## Computed densities of states near the Fermi level for a set of crystals that contain gallium

This table contains 12 crystals that contain gallium. Their densities of states near the Fermi level were not taken from experiment but calculated with PBEsol in Quantum ESPRESSO. The column for the mean atomic mass is derived from the chemical formula of each crystal. These calculations give no indication of whether every crystal listed can be made. Some of the crystals exist only on paper.

| crystal | structure | mean atomic mass (u) | DOS within 0.2 eV of the Fermi level (states/eV per atom) |
|---|---|---|---|
| Ti2GaAgO6 | P4/mmm | 36.9 | 0.25 |
| GaAsN2 | P-4m2 | 43.2 | 0.23 |
| Ga5P3N2 | Imm2 | 47.0 | 0.01 |
| GaNi3N | Pm-3m | 52.0 | 0.38 |
| GaAgSO | Pmm2 | 56.4 | 0.12 |
| AlGaSbN | Pmc2_1 | 58.1 | 0.23 |
| MgGa5 | P-6m2 | 62.2 | 0.40 |
| AlGaSe3 | Imma | 66.7 | 0.21 |
| Zn2GaCuSe4 | R3m | 72.5 | 0.21 |
| GaPd4Ge | P-6m2 | 94.7 | 0.42 |
| GaPd5As | P4/mmm | 96.7 | 0.13 |
| GaW3N | Pm-3m | 127.0 | 0.48 |

At the upper end of the range of density of states near the Fermi level lies GaW3N with 0.48 states/eV per atom. At the lower end lies Ga5P3N2 with 0.01 states/eV per atom. From these values, no systematic dependence of the density of states near the Fermi level on the mean atomic mass can be identified.